## Computed ionisation energy, band gap and electron affinity of sheets that contain bromine

We calculate the ionisation energy, band gap and electron affinity of 11 sheets that contain bromine with HSE06@PBE in GPAW and collect the values in the table below. The structures come from a prior relaxation with PBE+D3(BJ).

| crystal | form | ionisation energy (eV) | band gap (eV) | electron affinity (eV) |
|---|---|---|---|---|
| YBr3 | 2 layers | 8.2 | 5.24 | 3.0 |
| CaCdBr4 | 2 layers | 8.1 | 4.36 | 3.8 |
| MgBr2 | 4 layers | 8.1 | 5.73 | 2.3 |
| MgZnBr4 | 2 layers | 8.0 | 4.67 | 3.3 |
| ZnSnBr6 | 2 layers | 7.9 | 3.00 | 4.9 |
| CaHBr | 2 layers | 7.5 | 5.53 | 2.0 |
| NaLiNb2Br12 | single layer | 7.4 | 2.87 | 4.6 |
| SbBr3 | single layer | 7.1 | 3.21 | 3.9 |
| SrPbI2Br2 | 2 layers | 7.1 | 3.54 | 3.6 |
| ZrBrN | 2 layers | 7.0 | 3.13 | 3.9 |
| AuBr | single layer | 5.9 | 2.86 | 3.0 |

In most pairs of crystals, the one with the larger band gap also has the higher ionisation energy. CaHBr breaks the pattern relative to CaCdBr4. Its band gap is larger (5.53 eV against 4.36 eV), and still its ionisation energy is lower (7.5 eV against 8.1 eV). The ionisation energy ranges from 5.9 eV for AuBr to 8.2 eV for YBr3.